# Calculated maximum zone-centre phonon frequencies without LO shift of crystals of three elements

For 19 crystals of three elements, the maximum zone-centre phonon frequencies without LO shift given in the table were obtained from PET-OMAD-S calculations performed with UPET. The mean atomic mass requires no calculation, as it is fixed by the chemical formula.

```
crystal    structure  mean atomic mass (u)  max. phonon at Γ, no LO shift (cm⁻¹)
HfNi2Sn      Heusler                 103.6                                173.44
TaNb3Sb4        Pmm2                 118.3                                246.42
Ga3SbAs2        P3m1                  80.1                                250.60
Si3Ge3Sn2        R3m                  67.4                                374.75
TaAl2Ru       I4/mmm                  84.0                                340.94
AlIn2Sb3        P3m1                 103.7                                307.11
GaInS3          C2/m                  56.1                                372.03
Sc3SnB         Pm-3m                  52.9                                481.34
MgPtPb          Imma                 142.2                                297.65
TiTaN2      I4_1/amd                  64.2                                582.13
KIn6Cu4        P-6m2                  89.3                                173.83
Cd2HgS3         P3m1                  86.9                                288.29
RbScS2          R-3m                  48.6                                328.73
YAu2Sn       Heusler                 150.4                                143.13
Ba2NCl          R-3m                  81.0                                306.93
Hf3Nb3C4        P3m1                  86.2                                633.00
InB4P5            Cm                  31.3                                748.68
CdSnAs2        I-42d                  95.2                                222.37
ScTaC2          R-3m                  62.5                                714.68
```

The maximum zone-centre phonon frequency without LO shift ranges from 143.13 cm⁻¹ for YAu2Sn to 748.68 cm⁻¹ for InB4P5. Across the table, the mean atomic mass generally runs opposite to the maximum zone-centre phonon frequency without LO shift: where the maximum zone-centre phonon frequency without LO shift is higher, the mean atomic mass is usually lower. Not all pairs follow the trend. For Hf3Nb3C4, the maximum zone-centre phonon frequency without LO shift is higher than for RbScS2 (633.00 cm⁻¹ against 328.73 cm⁻¹), while the mean atomic mass of Hf3Nb3C4 (86.2 u) is higher than that of RbScS2 (48.6 u). An additional exception appears for MgPtPb and KIn6Cu4, where the higher maximum zone-centre phonon frequency without LO shift belongs to MgPtPb (297.65 cm⁻¹, as opposed to 173.83 cm⁻¹) even though the mean atomic mass of MgPtPb is higher (142.2 u compared with 89.3 u). For the 3 crystals that contain scandium, the mean maximum zone-centre phonon frequency without LO shift amounts to 508.25 cm⁻¹, whereas the other crystals have a mean of 341.33 cm⁻¹.